### Effective hole mass and refractive index, computed for crystals that contain gallium

This table lists effective hole mass and refractive index for 12 crystals that contain gallium, all calculated with r2SCAN in the unnamed plane-wave code.

```
crystal             hole mass (mₑ)  long-wavelength refractive index
Ga2InP3 (I-4m2)               0.22                             3.092
GaP (zinc blende)             0.23                             3.060
GaP (wurtzite)                0.28                             3.031
AlGa2AsP2 (P3m1)              0.22                             3.024
AlGa3InP5 (R3m)               0.31                             2.998
Sc2GaN3 (P-3m1)               0.73                             2.917
Zn2GaCuS4 (I-42m)             0.54                             2.509
Ga4Te2Se3S (Cm)               0.51                             2.483
Mg2GaCuSe4 (I-42m)            0.65                             2.477
AlGa5N6 (R3)                  0.50                             2.276
Li2Ga2Se3S (C2)               0.53                             2.270
Mg2GaAgS4 (I-42m)             1.99                             2.183
```

If you split off the 5 crystals that contain phosphorus, their average effective hole mass is 0.25 mₑ, compared with 0.78 mₑ for the others. Crystals with a higher refractive index mostly have a smaller effective hole mass. Sc2GaN3 and AlGa5N6 don't follow the trend. The refractive index of Sc2GaN3 is 2.917, that of AlGa5N6 2.276, yet Sc2GaN3 has the larger effective hole mass: 0.73 mₑ against 0.50 mₑ.